Calculated maximum zone-centre phonon frequency without LO shift, elastic constant C12, minimum optical phonon frequency and elastic constant C13 for crystals of space group I-4m2 that contain nitrogen

This table collects calculated values for 11 crystals of space group I-4m2 that contain nitrogen. The properties shown are maximum zone-centre phonon frequency without LO shift, elastic constant C12, minimum optical phonon frequency and elastic constant C13, and every value comes from PET-OMat-S calculations in UPET.

| crystal | max. phonon at Γ, no LO shift (cm⁻¹) | C12 (GPa) | min. optical phonon at Γ (cm⁻¹) | C13 (GPa) |
|---|---|---|---|---|
| Ti2Ru2CN | 600.4 | 131.6 | 41.3 | 127 |
| Ti2Mo2CN | 724.7 | 115.2 | 117.1 | 123 |
| YScIn2N4 | 506.6 | 93.5 | 128.7 | 121 |
| YAl2Ga4AsN8 | 688.3 | 230.4 | 103.6 | 115 |
| Sc5In2N7 | 639.1 | 73.9 | 65.0 | 113 |
| Mg2BiSbN4 | 436.4 | 127.1 | 23.4 | 90 |
| Ti2V2CN | 713.6 | 123.6 | 150.2 | 76 |
| Al2InP2N | 471.6 | 52.8 | 81.5 | 72 |
| Al2InAs2N | 434.1 | 51.8 | 56.8 | 64 |
| Al2InSb2N | 368.1 | 71.9 | 30.2 | 62 |
| Al3Ga2As4N | 463.6 | 38.3 | 62.3 | 56 |

- As a rule, crystals with a higher maximum zone-centre phonon frequency without LO shift also have a higher minimum optical phonon frequency, though the rule does not hold in every case.
- Ti2Ru2CN does not follow this pattern. Its maximum zone-centre phonon frequency without LO shift of 600.4 cm⁻¹ is higher than the 471.6 cm⁻¹ of Al2InP2N, yet its minimum optical phonon frequency, 41.3 cm⁻¹, is lower than that of Al2InP2N (81.5 cm⁻¹).
- A simple series shows a clear trend. In Al2InP2N 81.5 cm⁻¹, Al2InAs2N 56.8 cm⁻¹, Al2InSb2N 30.2 cm⁻¹, one element is replaced by the next one down its group, and each replacement lowers the minimum optical phonon frequency.
- Of all the crystals in the table, Ti2V2CN has the highest minimum optical phonon frequency, at 150.2 cm⁻¹, and Mg2BiSbN4 has the lowest minimum optical phonon frequency, at 23.4 cm⁻¹.